For 13 crystals of three elements, the Fermi velocity and density of states near the Fermi level given below were calculated at the revPBE level using Elk 10.4.9. All calculations start from geometries previously relaxed with PBEsol. The mean atomic mass column follows from the formulas and is not an outcome of the calculations.

| crystal | structure | mean Fermi velocity (×10⁵ m/s) | DOS within 0.2 eV of the Fermi level (states/eV per atom) | mean atomic mass (u) |
|---|---|---|---|---|
| MgCuBi | half-Heusler | 7.70 | 0.2 | 99 |
| Al2NiCu | P4/mmm | 9.25 | 0.2 | 44 |
| NiMoP2 | P-3m1 | 4.71 | 0.3 | 54 |
| Al2CuRu | P4/mmm | 6.50 | 0.3 | 55 |
| InAgSe2 | R-3m | 4.43 | 0.3 | 95 |
| AlSbP2 | P-4m2 | 5.04 | 0.4 | 53 |
| Zr2CO | P4/mmm | 7.46 | 0.4 | 53 |
| Ta2CN | P4/mmm | 9.67 | 0.4 | 97 |
| CoNiB2 | Amm2 | 3.38 | 0.5 | 35 |
| ZrWC | P3m1 | 2.13 | 0.5 | 96 |
| ZrWC2 | P-6m2 | 3.06 | 0.6 | 75 |
| Ti2CuRu | P4/mmm | 2.72 | 0.9 | 65 |
| Mn2FeCo | Immm | 2.34 | 1.3 | 56 |

- In terms of Fermi velocity, Ta2CN (9.67 ×10⁵ m/s) and ZrWC (2.13 ×10⁵ m/s) mark the two ends of the range.
- As a rule, though not without exception, the crystals with a higher Fermi velocity show a lower density of states near the Fermi level.
- Zr2CO and NiMoP2 run against this tendency. The Fermi velocity of Zr2CO is higher (7.46 ×10⁵ m/s against 4.71 ×10⁵ m/s), yet its density of states near the Fermi level is higher (0.4 states/eV per atom against 0.3 states/eV per atom).